## Distance to the site's neighbours, gap between filled and empty levels and substitution energy for a set of point defects in crystals that contain aluminium

The table lists the distance to the site's neighbours, gap between filled and empty levels and substitution energy of 6 point defects in crystals that contain aluminium, calculated with HSE06 in VASP 6.6.1.

```
crystal   crystal structure                      defect  mean distance to neighbours (Å)  gap between filled and empty levels (eV)  substitution energy (eV)
Al2O3                  R-3c  Cu-doped, cell of 40 atoms                             1.97                                       3.1                       7.5
AlF3                   R-3c  Cl-doped, cell of 32 atoms                             2.18                                       8.0                       4.1
Al6C3N2                R-3m   P-doped, cell of 44 atoms                             2.19                                       0.0                       1.5
AlInAs2                P3m1  Mg-doped, cell of 36 atoms                             2.60                                       0.0                       0.7
AlAs            zinc blende  Bi-doped, cell of 54 atoms                             2.64                                       2.0                       1.7
AlCdAsSe                R3m  Sn-doped, cell of 28 atoms                             2.72                                       0.0                       2.1
```

The mean gap between filled and empty levels is 0.7 eV among the 3 crystals that contain arsenic and 3.7 eV among the rest. A larger gap between filled and empty levels tends to go with a higher substitution energy. Exceptions exist. For Cl-doped AlF3, the gap between filled and empty levels is 8.0 eV and the substitution energy 4.1 eV, for Cu-doped Al2O3 they are 3.1 eV and 7.5 eV, so the gap between filled and empty levels of Cl-doped AlF3 is larger while its substitution energy is lower.